Crystals of space group P-6m2: Debye temperature, elastic constant C12 and mean nearest-neighbour distance

The Debye temperature, elastic constant C12 and mean nearest-neighbour distance in the following table were computed in MACE 0.3.16 with MACE-MPA-0, for 9 crystals of space group P-6m2.

<table>
<tr><th>crystal</th><th>elastic Debye temperature (K)</th><th>C12 (GPa)</th><th>mean nearest-neighbour distance (Å)</th></tr>
<tr><td>Ni3SnBi</td><td>269.36</td><td>99</td><td>2.524</td></tr>
<tr><td>Mn3Fe3GeSn</td><td>340.55</td><td>79</td><td>2.544</td></tr>
<tr><td>Zr3Mn3Sn2</td><td>193.04</td><td>72</td><td>2.905</td></tr>
<tr><td>WMo3N4</td><td>675.00</td><td>308</td><td>2.159</td></tr>
<tr><td>ZrCrN2</td><td>540.94</td><td>71</td><td>2.137</td></tr>
<tr><td>ZnIn2SiO6</td><td>339.54</td><td>151</td><td>1.921</td></tr>
<tr><td>Sc2GaInS6</td><td>290.08</td><td>78</td><td>2.510</td></tr>
<tr><td>VCrMo2N4</td><td>764.41</td><td>271</td><td>2.090</td></tr>
<tr><td>Y2Te2O</td><td>120.45</td><td>60</td><td>2.737</td></tr>
</table>

VCrMo2N4 has the highest Debye temperature in the table, 764.41 K, and Y2Te2O the lowest, 120.45 K. There is a general tendency for the mean nearest-neighbour distance to fall as the Debye temperature rises, though not in every case. WMo3N4 and ZnIn2SiO6 go against this. The Debye temperature of WMo3N4 is higher (675.00 K against 339.54 K), but its mean nearest-neighbour distance is larger than that of ZnIn2SiO6 (2.159 Å against 1.921 Å). The same happens with Mn3Fe3GeSn and Sc2GaInS6. Although Mn3Fe3GeSn has a higher Debye temperature than Sc2GaInS6 (340.55 K versus 290.08 K), it has a mean nearest-neighbour distance of 2.544 Å, which is larger than the 2.510 Å found for Sc2GaInS6. Although Mn3Fe3GeSn and ZnIn2SiO6 are close in Debye temperature (340.55 K against 339.54 K), their mean nearest-neighbour distances are well apart, at 2.544 Å and 1.921 Å. Taking the 3 crystals that contain nitrogen on their own, their Debye temperature averages 660.12 K, against 258.84 K for the rest.